The table lists the defect formation energy and gap between filled and empty levels of 10 point defects in crystals that contain selenium, calculated with PBEsol in VASP 6.6.1.

\begin{tabular}{lrrrr}
\hline
crystal & crystal structure & defect & defect formation energy (eV) & gap between filled and empty levels (eV) \\
\hline
Cd3HgSe4 & P-43m & Cd vacancy, cell of 31 atoms & 3.062 & 0.000 \\
SnPb2Se3 & P-3m1 & Sn vacancy, cell of 23 atoms & 1.601 & 0.000 \\
CdSe & zinc blende & Se interstitial, cell of 33 atoms & 2.653 & 0.253 \\
Pb2TeSe & P4mm & Se vacancy, cell of 31 atoms & 2.144 & 0.000 \\
Cd4Se3S & Cm & Se-on-S antisite, cell of 32 atoms & 0.114 & 0.616 \\
Hg3Te2Se & P3m1 & H interstitial, cell of 25 atoms & 0.791 & 0.000 \\
Cd4HgTe3Se2 & Imm2 & Se vacancy (site 2 of 2), cell of 29 atoms & 2.537 & 0.756 \\
Sn2Pb5Se3S4 & Imm2 & Pb interstitial, cell of 29 atoms & 2.285 & 0.158 \\
Pb6SeS5 & P-3m1 & S vacancy (site 3 of 3), cell of 35 atoms & 2.036 & 0.135 \\
Hg4TeSeS2 & P-4m2 & Se-on-Te antisite, cell of 32 atoms & -0.208 & 0.000 \\
\hline
\end{tabular}

Averaged over the 4 crystals that contain cadmium, the gap between filled and empty levels is 0.406 eV. The remaining crystals average 0.049 eV. The defect formation energy does not follow the gap between filled and empty levels in any clear way here.

All defects are neutral. Their energies refer to exchange of atoms with the pure elements.